Using the unnamed code with LDA, we computed the maximum shift of a host atom, outward shift of the neighbours, defect formation energy and density of states near the Fermi level of 8 point defects in crystals that contain silicon. The table gives the values.

```json
[
  {"crystal": "NbSiC2", "crystal structure": "P6_3mc", "defect": "C-on-Si antisite, cell of 32 atoms", "max. shift of a host atom (Å)": 0.360, "mean outward shift of neighbours (Å)": -0.235, "defect formation energy (eV)": 4.3, "DOS within 0.4 eV of the Fermi level (states/eV per atom)": 0.391},
  {"crystal": "Pd2Si", "crystal structure": "P-62m", "defect": "Pd-on-Si antisite (site 2 of 2), cell of 27 atoms", "max. shift of a host atom (Å)": 0.281, "mean outward shift of neighbours (Å)": 0.116, "defect formation energy (eV)": 1.9, "DOS within 0.4 eV of the Fermi level (states/eV per atom)": 0.389},
  {"crystal": "YIr2Si2", "crystal structure": "I4/mmm", "defect": "Y vacancy, cell of 24 atoms", "max. shift of a host atom (Å)": 0.048, "mean outward shift of neighbours (Å)": -0.002, "defect formation energy (eV)": 4.6, "DOS within 0.4 eV of the Fermi level (states/eV per atom)": 0.339},
  {"crystal": "Si2Pb3C", "crystal structure": "I-4m2", "defect": "Pb vacancy (next to 4 Si), cell of 29 atoms", "max. shift of a host atom (Å)": 1.153, "mean outward shift of neighbours (Å)": -1.090, "defect formation energy (eV)": -0.2, "DOS within 0.4 eV of the Fermi level (states/eV per atom)": 0.275},
  {"crystal": "Si4Ge3C", "crystal structure": "P-43m", "defect": "Si vacancy, cell of 31 atoms", "max. shift of a host atom (Å)": 0.408, "mean outward shift of neighbours (Å)": 0.408, "defect formation energy (eV)": 1.5, "DOS within 0.4 eV of the Fermi level (states/eV per atom)": 0.245},
  {"crystal": "CoNi3Si8", "crystal structure": "P4/mmm", "defect": "Ni vacancy (site 1 of 2), cell of 47 atoms", "max. shift of a host atom (Å)": 0.144, "mean outward shift of neighbours (Å)": -0.105, "defect formation energy (eV)": 2.7, "DOS within 0.4 eV of the Fermi level (states/eV per atom)": 0.223},
  {"crystal": "Si4GeSn3", "crystal structure": "P-43m", "defect": "Ge vacancy, cell of 31 atoms", "max. shift of a host atom (Å)": 2.303, "mean outward shift of neighbours (Å)": -0.650, "defect formation energy (eV)": 2.0, "DOS within 0.4 eV of the Fermi level (states/eV per atom)": 0.223},
  {"crystal": "WMoSi4", "crystal structure": "Cmmm", "defect": "W vacancy, cell of 47 atoms", "max. shift of a host atom (Å)": 0.070, "mean outward shift of neighbours (Å)": -0.054, "defect formation energy (eV)": 3.3, "DOS within 0.4 eV of the Fermi level (states/eV per atom)": 0.100}
]
```

The density of states near the Fermi level was highest for the C-on-Si antisite in NbSiC2 (0.391 states/eV per atom) and lowest for the W vacancy in WMoSi4 (0.100 states/eV per atom). No clear trend linked the density of states near the Fermi level to the defect formation energy in this set of crystals.

We considered neutral defects only, with energies given for exchange of atoms with the pure elements.